The following 11 crystals that contain beryllium were calculated with PBE in GPAW 26.7.0, and the table gives their formation energy, effective hole mass, density and mean nearest-neighbour distance. It is not shown here that all of these crystals are obtainable. Several may exist only on paper.

| crystal | structure | formation energy (eV/atom) | hole mass (mₑ) | density (g/cm³) | mean nearest-neighbour distance (Å) |
|---|---|---|---|---|---|
| Mg2BeSeS2 | P3m1 | -1.12 | 0.58 | 2.61 | 2.3139 |
| Be6TeSe5 | Cm | -0.71 | 0.36 | 4.37 | 2.2572 |
| BeCd2SeS2 | Imm2 | -0.67 | 0.34 | 4.61 | 2.2908 |
| Be4TeSe3 | P-43m | -0.66 | 0.33 | 4.44 | 2.2866 |
| ZnBeCd2Se4 | Pm | -0.62 | 0.28 | 5.16 | 2.4175 |
| BeCd3Te2Se2 | P3m1 | -0.47 | 0.25 | 5.38 | 2.6005 |
| BeCd2Te2Se | I-4m2 | -0.44 | 0.22 | 5.40 | 2.5956 |
| ZnBeCdTe3 | P3m1 | -0.37 | 0.26 | 5.41 | 2.5932 |
| ZnBeHgTe3 | P3m1 | -0.28 | 0.16 | 6.21 | 2.5963 |
| Be2CdHgTe4 | P3m1 | -0.25 | 0.24 | 6.00 | 2.5591 |
| Be2SiGeAs4 | I-4 | -0.20 | 0.19 | 4.37 | 2.3069 |

Crystals with a larger effective hole mass tend to have a lower formation energy, though not in every case. ZnBeCdTe3 and BeCd3Te2Se2 do not follow this tendency. ZnBeCdTe3 has the larger effective hole mass (0.26 mₑ against 0.25 mₑ), but its formation energy (-0.37 eV/atom) is higher than that of BeCd3Te2Se2 (-0.47 eV/atom). The mean effective hole mass is 0.34 mₑ over the 7 crystals that contain selenium and 0.21 mₑ over all other entries. At the upper end of the effective hole mass range is Mg2BeSeS2 with 0.58 mₑ. At the lower end is ZnBeHgTe3 with 0.16 mₑ.